**The effective electron mass, volume per atom and minimum direct gap of crystals that contain selenium**

Using GPAW at the PBE+D3(BJ) level, the effective electron mass, volume per atom and minimum direct gap were worked out for 9 crystals that contain selenium, as the table shows.

\begin{tabular}{lrrrr}
\hline
crystal & structure & electron mass (mₑ) & volume per atom (Å³) & minimum direct gap (eV) \\
\hline
W3MoTe2Se6 & P3m1 & 0.53 & 20.791 & 1.1 \\
Hg2PbSeS2 & I-4m2 & 0.30 & 30.197 & 0.6 \\
Ga7InSe8 & P3m1 & 0.10 & 25.120 & 0.7 \\
GaSe & P6\_3mc & 0.11 & 24.594 & 0.8 \\
ZnBeTeSe & P3m1 & 0.16 & 22.133 & 1.4 \\
Hf3SeS5 & P31m & 0.54 & 22.056 & 1.5 \\
ZrHfSn3Se5S5 & P3m1 & 0.59 & 23.640 & 0.8 \\
MoSe2 & R3m & 0.56 & 19.631 & 1.5 \\
ScInSe3 & P3m1 & 0.18 & 26.063 & 1.0 \\
\hline
\end{tabular}

Broadly, the crystals with the larger minimum direct gaps were those with the smaller volumes per atom. A counterexample came from ScInSe3 and GaSe: with 1.0 eV the minimum direct gap of ScInSe3 was larger than the 0.8 eV of GaSe, but its volume per atom of 26.063 Å³ was larger than 24.594 Å³.